Computed surface energy and mean nearest-neighbour distance for films with (010) faces

For 11 films with (010) faces, the surface energy and mean nearest-neighbour distance were calculated with PET-OMAD-S using UPET, and the results are collected below.

| crystal | crystal structure | film | surface energy (J/m²) | mean nearest-neighbour distance (Å) |
|---|---|---|---|---|
| Nb6AsP5(010) | Imm2 | 5.0 Å | 2.956 | 2.4734 |
| ZrO2(010) | P2_1/c | 10.4 Å | 2.442 | 2.0329 |
| HfTiN(010) | Cmmm | 7.5 Å | 2.429 | 2.1076 |
| W2MoSi4Ge2(010) | Imm2 | 14.7 Å | 2.366 | 2.5842 |
| TiWAsP(010) | Imm2 | 6.6 Å | 2.320 | 2.4377 |
| Si2SnN4(010) | P2_1/m | 6.1 Å | 1.978 | 1.7227 |
| ZrHfNbN3(010) | Imm2 | 6.7 Å | 1.301 | 2.1773 |
| TiIrO4(010) | Cmmm | 6.5 Å | 0.862 | 1.9022 |
| Ta2O5(010) | Pmmn | 19.5 Å | 0.763 | 1.9306 |
| In3SbAsP(010) | Cm | 4.4 Å | 0.449 | 2.5750 |
| Pb2SeS(010) | C2/m | 8.4 Å | 0.341 | 2.7792 |

No clear trend connects mean nearest-neighbour distance with surface energy in this set. The highest surface energy in the table belongs to Nb6AsP5(010) (2.956 J/m²), the lowest surface energy to Pb2SeS(010) (0.341 J/m²). The mean nearest-neighbour distance of W2MoSi4Ge2(010) (2.5842 Å) is close to that of In3SbAsP(010) (2.5750 Å), yet their surface energy values differ clearly (2.366 J/m² and 0.449 J/m²).